### Crystals of space group P6_3/mmc and their bulk modulus, mean nearest-neighbour distance, shear modulus and minimum optical phonon frequency

Here are 9 crystals of space group P6_3/mmc. The columns show bulk modulus, mean nearest-neighbour distance, shear modulus and minimum optical phonon frequency. These are calculated values. The method is SevenNet-l3i5, and the program is SevenNet.

| crystal | bulk modulus (GPa) | mean nearest-neighbour distance (Å) | shear modulus (GPa) | min. optical phonon at Γ (cm⁻¹) |
|---|---|---|---|---|
| YGaO3 | 162.63 | 2.0110 | 66 | 99.5 |
| Ti3InN2 | 174.67 | 2.2445 | 82 | 49.1 |
| GaCuS2 | 66.39 | 2.2281 | 17 | 16.3 |
| ScAlSe3 | 62.92 | 2.5729 | 20 | −110.9 |
| GaInCu2O5 | 141.34 | 1.9794 | 29 | 36.0 |
| CoPdSi | 218.43 | 2.4361 | 48 | 69.6 |
| SiGe3C2 | 123.97 | 2.2628 | 27 | −154.0 |
| Ti3AlN2 | 193.97 | 2.2117 | 98 | 61.5 |
| Ti3GaN2 | 215.68 | 2.2042 | 98 | 62.6 |

- YGaO3 has the highest minimum optical phonon frequency in the table, at 99.5 cm⁻¹. SiGe3C2 has the lowest, at −154.0 cm⁻¹.
- The minimum optical phonon frequency tends to follow the bulk modulus. Crystals whose bulk modulus is higher mostly have a minimum optical phonon frequency that is higher.
- An exception is Ti3AlN2 compared with YGaO3. Its bulk modulus is higher: 193.97 GPa versus 162.63 GPa. Its minimum optical phonon frequency is lower: 61.5 cm⁻¹ versus 99.5 cm⁻¹.

The table lists frequencies as negative numbers in some rows. By convention, a negative value marks an imaginary frequency. So the structure is not stable in this form.